# Table: band gap and effective hole mass of crystals of space group Cm

The table lists 6 crystals of space group Cm together with their band gap and effective hole mass. All values were calculated with PBE in GPAW 26.7.0. Before these calculations, each structure had been relaxed with LDA.

```
crystal,band gap (eV),hole mass (mₑ)
GaAlSb2,0.421,0.140
Ga2In4As3P3,0.435,0.090
Si7Ge3,0.596,0.190
Zn5CdTe3Se3,0.854,0.241
Zn5CdTeSe3S2,0.861,0.288
Zn5CdTe2Se3S,1.042,0.262
```

For the effective hole mass, the two ends of the range are Zn5CdTeSe3S2 and Ga2In4As3P3. Zn5CdTeSe3S2 sits at the top with 0.288 mₑ, and Ga2In4As3P3 sits at the bottom with 0.090 mₑ. Most crystals with a larger band gap also have a larger effective hole mass. This is a tendency, not a strict rule. Ga2In4As3P3 and GaAlSb2 go against this tendency. Ga2In4As3P3 has the larger band gap of the two (0.435 eV and 0.421 eV), but its effective hole mass of 0.090 mₑ is smaller than that of GaAlSb2, which is 0.140 mₑ.